**Calculated minimum direct gap and mean nearest-neighbour distance for crystals of space group C2/m**

The minimum direct gap and mean nearest-neighbour distance given here for 17 crystals of space group C2/m were obtained by calculation, using rev-vdW-DF2 as implemented in VASP 6.6.1. The mean atomic mass in the table is not a result of the calculations. It follows directly from the chemical formula.

```
crystal     mean atomic mass (u)  minimum direct gap (eV)  mean nearest-neighbour distance (Å)
CdSnI4                     123.1                    2.074                                3.060
Sc6Te7Se2                   88.1                    1.162                                2.756
Sc4Te3Se3                   80.0                    0.430                                2.727
Sb2Se3                      96.1                    0.176                                2.678
Sn2SeS3                     68.8                    0.992                                2.607
TeSe2                       95.2                    0.825                                2.554
InCuCl4                     53.4                    0.504                                2.532
Zr2TiS6                     47.0                    0.418                                2.489
Ga2SeS                      62.6                    0.938                                2.389
AlCl3                       33.3                    5.102                                2.333
PdCl2                       59.1                    1.007                                2.322
Sb2S2O                      64.7                    1.149                                2.317
ZrMo2O8                     37.4                    3.031                                1.798
Al2O3                       20.4                    4.900                                1.797
SnPO3                       39.5                    2.049                                1.704
B3PN2                       15.2                    1.051                                1.515
PdAs6H12O4                  27.5                    1.216                                1.461
```

There is a tendency, with some exceptions, for the mean atomic mass to be higher in crystals where the mean nearest-neighbour distance is larger. Not every pair follows the trend. Zr2TiS6, whose mean nearest-neighbour distance is larger than that of Sb2S2O (2.489 Å versus 2.317 Å), has a mean atomic mass of 47.0 u, which is lower than the 64.7 u found for Sb2S2O. The largest mean nearest-neighbour distance in the table belongs to CdSnI4, at 3.060 Å. The smallest belongs to PdAs6H12O4, at 1.461 Å.